Crystals that contain hafnium and their effective electron masses

For 14 crystals that contain hafnium, the table gives the effective electron masses. These values come from calculations with PBEsol, carried out in FLEUR MaX-R8.1. The crystal structures were relaxed beforehand with PBE. Unlike the other columns, the mean atomic mass needs no calculation beyond the chemical formula.

```
crystal                    mean atomic mass (u)  electron mass (mₑ)
HfGeO4 (P-4m2)                             52.5               0.238
HfPtGe (half-Heusler)                     148.7               0.263
HfPbO3 (cubic perovskite)                  86.7               0.267
MgHfO3 (I4/mcm)                            50.2               0.314
HfGeO4 (Cmmm)                              52.5               0.318
HfGeO4 (P-42_1m)                           52.5               0.384
HfSiC2 (P6_3mc)                            57.6               0.499
CaHfO3 (cubic perovskite)                  53.3               0.501
SrHfO3 (Imma)                              62.8               0.582
HfO2 (I4_1/amd)                            70.2               0.601
Ba2HfTiO6 (Fm-3m)                          59.7               0.649
HfTiO4 (I-4m2)                             48.4               0.781
HfO2 (fluorite)                            70.2               0.809
HfPtSi (half-Heusler)                     133.9               1.032
```

Of all the crystals listed, HfPtSi has the largest effective electron mass (1.032 mₑ) and HfGeO4 (P-4m2) the smallest (0.238 mₑ). In this set, the effective electron mass does not follow the mean atomic mass in any recognisable way.